### Computed outward shift of the neighbours and maximum shift of a host atom for point defects in crystals that contain gallium

The outward shift of the neighbours and maximum shift of a host atom of the 14 point defects in crystals that contain gallium in the following table are calculated values, obtained with GFN1-xTB as implemented in tblite.

| crystal | crystal structure | defect | mean outward shift of neighbours (Å) | max. shift of a host atom (Å) |
|---|---|---|---|---|
| Al2GaIn2P5 | Pm | P vacancy (site 8 of 10), cell of 39 atoms | −0.40 | 0.7 |
| AlGa5As6 | C222 | As vacancy (next to 4 Ga), cell of 23 atoms | −0.27 | 0.7 |
| Ga2In2AsP3 | R3m | P-on-Ga antisite (site 1 of 2), cell of 32 atoms | −0.08 | 0.2 |
| GaAlP2 | P-4m2 | Al-on-Ga antisite (site 1 of 2), cell of 24 atoms | −0.06 | 0.1 |
| AlGaAsP | P3m1 | P-on-As antisite, cell of 36 atoms | −0.05 | 0.1 |
| AlGa3O6 | Cm | Al-on-Ga antisite (site 1 of 3), cell of 30 atoms | −0.04 | 0.0 |
| Ga6SbAs5 | R3 | Ga vacancy (site 3 of 4), cell of 23 atoms | −0.03 | 0.1 |
| ScAl2GaP4 | P4/mmm | Ga vacancy, +3% biaxial strain in the (001) plane, cell of 31 atoms | 0.04 | 0.1 |
| Ga4As3P | P-43m | As-on-P antisite, cell of 32 atoms | 0.04 | 0.0 |
| Al2GaAsP2 | Imm2 | As-on-P antisite, cell of 30 atoms | 0.05 | 0.1 |
| Al4GaAs2P3 | Imm2 | As-on-P antisite (next to 4 Al), cell of 30 atoms | 0.05 | 0.1 |
| Ga5SbAs4 | Cm | Sb-on-As antisite (site 2 of 4), cell of 30 atoms | 0.14 | 0.2 |
| Al3Ga2InAs2P4 | P1 | In-on-Al antisite (site 3 of 3), cell of 36 atoms | 0.22 | 0.2 |
| Ga5BAs6 | Pmm2 | As vacancy (site 1 of 4), cell of 23 atoms | 0.48 | 0.6 |

No consistent pattern links the maximum shift of a host atom to the outward shift of the neighbours among the crystals listed. The outward shift of the neighbours is largest for the As vacancy in Ga5BAs6, at 0.48 Å, and smallest for the P vacancy in Al2GaIn2P5, at −0.40 Å.